The table lists the Debye temperature and degree of spin polarisation near the Fermi level of 6 crystals of space group P3m1, as calculated with PBEsol in the unnamed code.

```
crystal     elastic Debye temperature (K)  degree of spin polarisation (%)
Zr2TiMoN4                           659.9                                2
ZrTiMo2N4                           763.2                               10
TiVCN                               821.1                               14
V2CoNi2Si4                          495.9                               53
FeCoNi                              408.2                               62
CoNiCu                              475.4                               67
```

- A higher Debye temperature is in general accompanied by a lower degree of spin polarisation near the Fermi level.
- The tendency is not followed by TiVCN and Zr2TiMoN4. Although the Debye temperature of TiVCN is higher (821.1 K against 659.9 K), its degree of spin polarisation near the Fermi level is higher than that of Zr2TiMoN4 (14 % against 2 %).
- For the 3 crystals that contain titanium, the mean degree of spin polarisation near the Fermi level amounts to 9 %. For all others it is 61 %.
- Values of degree of spin polarisation near the Fermi level extend from 2 %, calculated for Zr2TiMoN4, up to 67 %, calculated for CoNiCu.

These results do not indicate whether every crystal listed can be made, and some of the crystals exist only on paper.